This table contains 12 copper interstitials. Their maximum gap near the Fermi level and maximum shift of a host atom were computed in tblite with GFN1-xTB.

\begin{tabular}{lrrrr}
\hline
crystal & crystal structure & defect & max. gap near the Fermi level (eV) & max. shift of a host atom (Å) \\
\hline
W4Se7S & P3m1 & Cu interstitial, cell of 37 atoms & 0.5 & 0.51 \\
ZrS2 & CdI2 type & Cu interstitial, −4.5\% biaxial strain in the (0001) plane, cell of 28 atoms & 0.7 & 0.31 \\
Ge & P4\_32\_12 & Cu interstitial, cell of 25 atoms & 0.4 & 0.29 \\
AgBr & rock salt & Cu interstitial, cell of 33 atoms & 1.6 & 0.25 \\
Si5PbC6 & P3m1 & Cu interstitial, cell of 37 atoms & 0.7 & 0.25 \\
WSeS & P-3m1 & Cu interstitial, +1.5\% biaxial strain in the (0001) plane, cell of 25 atoms & 1.1 & 0.18 \\
B4AsP3 & Amm2 & Cu interstitial, cell of 33 atoms & 1.7 & 0.16 \\
Si4SnC5 & R3m & Cu interstitial, cell of 41 atoms & 1.4 & 0.15 \\
BP & wurtzite & Cu interstitial, cell of 37 atoms & 2.0 & 0.14 \\
GeSiC2 & R3m & Cu interstitial, cell of 29 atoms & 0.5 & 0.11 \\
SiC & P6\_3mc & Cu interstitial, +3.6\% biaxial strain in the (0001) plane, cell of 33 atoms & 2.2 & 0.09 \\
Si2Ge & Imm2 & Cu interstitial, cell of 31 atoms & 0.2 & 0.06 \\
\hline
\end{tabular}

The smallest maximum shift of a host atom was calculated for the Cu interstitial in Si2Ge and the largest for the Cu interstitial in W4Se7S, with values of 0.06 Å and 0.51 Å respectively. The maximum gap near the Fermi level does not follow the maximum shift of a host atom in any clear way here. Averaged over the 3 crystals that contain sulfur, the maximum shift of a host atom is 0.33 Å, while the remaining crystals average 0.17 Å.